**Lattice parameter c and effective electron mass of crystals of space group R3**

For 9 crystals of space group R3, the table gives the lattice parameter c and effective electron mass as calculated with PBE in SIESTA 5.4.2. Some of these crystals exist only on paper, and calculations like these cannot tell whether all of them can be made.

| crystal | c (Å) | electron mass (mₑ) |
|---|---|---|
| LuSc2AlO6 | 14.18 | 1.924 |
| AlIn3O6 | 14.27 | 0.178 |
| ZnCdSiGeO6 | 12.99 | 0.224 |
| TiZn2SnO6 | 14.11 | 0.381 |
| GaIn3O6 | 14.47 | 0.130 |
| Zn2GeSnO6 | 13.77 | 0.183 |
| ScAlIn2O6 | 14.13 | 0.311 |
| Al2GaInS6 | 16.91 | 0.126 |
| AlGaIn2S6 | 17.21 | 0.079 |

LuSc2AlO6 has the largest effective electron mass in the table, 1.924 mₑ, and AlGaIn2S6 the smallest effective electron mass, 0.079 mₑ. A larger lattice parameter c tends to go with a smaller effective electron mass. LuSc2AlO6 goes against this: its lattice parameter c is larger than that of ZnCdSiGeO6 (14.18 Å against 12.99 Å), yet its effective electron mass is larger (1.924 mₑ against 0.224 mₑ).